**Calculated volume per atom and formation energy for crystals of space group I4mm that contain oxygen**

Here are 11 crystals of space group I4mm that contain oxygen. The volume per atom and formation energy in each row come from rev-vdW-DF2 calculations run in VASP 6.6.1. A calculation of this kind does not settle whether each crystal can be made. Several may exist only on paper.

```
crystal	volume per atom (Å³)	formation energy (eV/atom)
La4Sn3PbO4	23.4	-2.327
TiZnPbO4	13.4	-1.795
MgSn3O4	17.5	-1.692
ZnCd2SnO4	15.5	-1.028
TiCuPbO4	12.4	-1.693
SnPb3O4	19.8	-1.306
GeSnO2	16.2	-1.331
La4SnPb3O4	23.8	-2.289
CdGe2SnO4	15.7	-1.200
ZnGe2SnO4	14.9	-1.306
ZnSnPb2O4	18.8	-1.265
```

In this table the volume per atom and the formation energy show no clear relation.